Crystals of space group R-3m: volume per atom and formation energy

The following table gathers 9 crystals of space group R-3m, together with their volume per atom and formation energy as calculated at the LDA level in CP2K. The column with the mean atomic mass is derived from the formula and does not come from the calculations.

```
crystal  mean atomic mass (u)  volume per atom (Å³)  formation energy (eV/atom)
As8Te9                  102.8                26.037                      -0.005
NaTlSe2                  96.3                24.305                      -0.527
Ga3Sn5                  100.3                23.253                       0.152
Cd4TeS3                  84.2                21.198                      -0.487
Ge2SeS                   64.1                19.752                      -0.274
SnP3                     52.9                19.660                      -0.047
MoS2                     53.4                16.502                      -0.840
V2CO                     32.5                 8.765                      -1.385
B2PN                     16.7                 7.484                       0.765
```

The volume per atom is largest for As8Te9, at 26.037 Å³, and smallest for B2PN, at 7.484 Å³. As a rule, though not without exceptions, the crystals whose volume per atom is larger are also those whose mean atomic mass is higher. Not every pair follows the trend. Compare NaTlSe2 and Ga3Sn5: the volume per atom is 24.305 Å³ for NaTlSe2 and 23.253 Å³ for Ga3Sn5, while the mean atomic mass is 96.3 u and 100.3 u, so here the mean atomic mass is lower for the crystal whose volume per atom is larger.